Here we look at 11 films that contain cadmium. Their band gap, surface energy and mean nearest-neighbour distance were calculated in SIESTA 5.4.2 with LDA, and the table below shows the results.

| crystal | crystal structure | film | band gap (eV) | surface energy (J/m²) | mean nearest-neighbour distance (Å) |
|---|---|---|---|---|---|
| SrCdF4(11-20) | R-3m | 4.0 Å | 4.5 | 0.67 | 2.2469 |
| Cd3Br4F2(100) | I4/mmm | 7.9 Å | 2.4 | 0.23 | 2.3899 |
| Cd2TeSe(100) | Pmn2_1 | 4.5 Å | 2.1 | 0.37 | 2.6160 |
| MgCdTe2(11-20) | P3m1 | 11.4 Å | 2.0 | 0.38 | 2.7525 |
| CdHgSeS(11-20) | P3m1 | 8.5 Å | 1.4 | 0.39 | 2.5067 |
| Zn2CdHg3Te6(010) | Cm | 20.1 Å | 0.8 | 0.34 | 2.6792 |
| ZnCdPt2(110) | P4/mmm | 8.2 Å | 0.0 | 2.08 | 2.6163 |
| CdCoIrSi(110) | P4mm | 4.0 Å | 0.0 | 2.24 | 2.3714 |
| CdO(001) | rock salt | 9.4 Å | 0.0 | 0.95 | 2.3193 |
| MgCdAg2(110) | Heusler | 4.7 Å | 0.0 | 1.17 | 2.8073 |
| CdSnAs2(11-20) | R-3m | 7.9 Å | 0.0 | 0.73 | 2.7103 |

There is a general tendency in the table for the band gap to decrease as the surface energy increases. Contrary to this tendency, SrCdF4(11-20) has a higher surface energy than Zn2CdHg3Te6(010) (0.67 J/m² against 0.34 J/m²), while its band gap is larger (4.5 eV against 0.8 eV).